## Results for crystals of space group I-4m2 that contain tellurium: maximum zone-centre phonon frequency without LO shift and density

This page collects calculated maximum zone-centre phonon frequency without LO shift and density for 13 crystals of space group I-4m2 that contain tellurium. The calculations used SevenNet-l3i5 as implemented in SevenNet. The column for mean atomic mass is taken from the formula of each crystal rather than calculated.

| crystal | max. phonon at Γ, no LO shift (cm⁻¹) | mean atomic mass (u) | density (g/cm³) |
|---|---|---|---|
| Be4HgTe5 | 462.4 | 87.5 | 5.75 |
| BeHg2Te2Se | 415.3 | 124.1 | 6.96 |
| Zn5TeS4 | 295.2 | 58.3 | 4.40 |
| Zn3Te2S | 249.8 | 80.6 | 5.09 |
| MgHg2Te2Se | 240.7 | 126.6 | 6.16 |
| MgHg2Te3 | 231.9 | 134.7 | 6.16 |
| Sc2GeTe2Se2 | 228.5 | 82.2 | 5.12 |
| Sc2GeTe4 | 183.3 | 96.1 | 5.43 |
| GeSb2Te2Se2 | 148.7 | 104.2 | 6.02 |
| CdHg2Te2Se | 144.0 | 141.3 | 6.76 |
| GeBi2Te2Se2 | 136.3 | 129.1 | 7.04 |
| Hg5Te4Se | 134.5 | 159.2 | 7.41 |
| CdHg4Te5 | 134.0 | 155.3 | 7.00 |

The highest density in the table belongs to Hg5Te4Se (7.41 g/cm³), the lowest to Zn5TeS4 (4.40 g/cm³). Crystals with a higher density mostly have a higher mean atomic mass as well. BeHg2Te2Se and MgHg2Te3 break the pattern. BeHg2Te2Se has the higher density, 6.96 g/cm³ to 6.16 g/cm³, but its mean atomic mass is lower, 124.1 u to 134.7 u. The lower density of MgHg2Te3 comes from the space its atoms occupy. Its volume per atom is 36.332 Å³, compared with 29.620 Å³ for BeHg2Te2Se, and this outweighs its heavier atoms. Crystals that contain mercury (7 of them) average 6.60 g/cm³ in density, compared with 5.52 g/cm³ for the remaining entries.